For 14 crystals of space group Cm we computed the transverse speed of sound and density with SevenNet-l3i5 in SevenNet, and the results are collected in the table. Unlike the other columns, the mean atomic mass needs no calculation. It follows from the formula.

```
crystal	transverse speed of sound (km/s)	mean atomic mass (u)	density (g/cm³)
MgZnHg3Te5	1.4	133	6.322
Cd3HgTe2S2	1.5	107	5.706
Cd2Hg2SeS3	1.5	100	6.030
Mg3Cd2Te3Se2	1.7	84	4.310
Ta2Nb4Se15	1.8	91	5.562
ZnNiAgPd	2.0	85	9.577
Al3Co2Ag2	2.0	59	6.508
CuAgGeS3	2.0	57	4.537
Mg2Sn2SeS3	2.1	58	4.221
CoRu3Mo2	2.3	92	10.843
MgZn3Cd2O6	2.3	45	5.420
MgZnO2	3.2	30	4.097
ZrHf6TiN8	3.3	83	11.853
Al4GaInN6	4.6	31	4.486
```

Among these crystals, MgZnHg3Te5 has the lowest transverse speed of sound, 1.4 km/s, while Al4GaInN6 has the highest transverse speed of sound, 4.6 km/s. Crystals with a higher mean atomic mass tend to have a lower transverse speed of sound, though this is not a strict rule. The tendency does not hold for CoRu3Mo2 and Al3Co2Ag2. The mean atomic mass of CoRu3Mo2 is higher, 92 u compared with 59 u, but its transverse speed of sound, 2.3 km/s, is higher than that of Al3Co2Ag2, 2.0 km/s. Likewise, ZrHf6TiN8 has a higher mean atomic mass than CuAgGeS3 (83 u and 57 u), whereas its transverse speed of sound, 3.3 km/s, is higher than the 2.0 km/s of CuAgGeS3. The mean transverse speed of sound is 1.5 km/s among the 3 crystals that contain mercury and 2.5 km/s among the rest. With nearly equal mean atomic mass (84 u and 83 u), Mg3Cd2Te3Se2 and ZrHf6TiN8 still end up with quite different values of the transverse speed of sound, 1.7 km/s and 3.3 km/s.

Calculations of this kind do not tell us whether all of these crystals can actually be made. Some of them exist only on paper.